Computed effective electron mass and band gap for crystals that contain nitrogen

The table lists the effective electron mass and band gap of 7 crystals that contain nitrogen, calculated with optB88-vdW in CP2K. All structures were first relaxed with PBEsol and then used for these calculations. The mean atomic mass is independent of the calculations, being determined by the formula.

| crystal | structure | mean atomic mass (u) | electron mass (mₑ) | band gap (eV) |
|---|---|---|---|---|
| Mg2GeSnN4 | Pc | 37.00 | 0.215 | 2.1 |
| Sr3CaZn2N4 | Amm2 | 48.97 | 0.356 | 0.9 |
| ScInN2 | P-4m2 | 46.95 | 0.273 | 1.3 |
| As3N5 | Imm2 | 36.85 | 0.233 | 1.0 |
| B3PN2 | I-4m2 | 15.24 | 0.432 | 1.5 |
| Na6I3N | Fm-3m | 53.26 | 0.210 | 0.7 |
| P3N5 | Imm2 | 20.37 | 0.879 | 2.8 |

The band gap broadly decreases as the mean atomic mass increases across the table. Compared with As3N5, Mg2GeSnN4 has a higher mean atomic mass (37.00 u against 36.85 u) but a larger band gap (2.1 eV against 1.0 eV), contrary to the trend. Mg2GeSnN4 and As3N5 have nearly the same mean atomic mass, 37.00 u and 36.85 u, but clearly different values of band gap, 2.1 eV and 1.0 eV. The smallest band gap, 0.7 eV, belongs to Na6I3N, and the largest, 2.8 eV, to P3N5.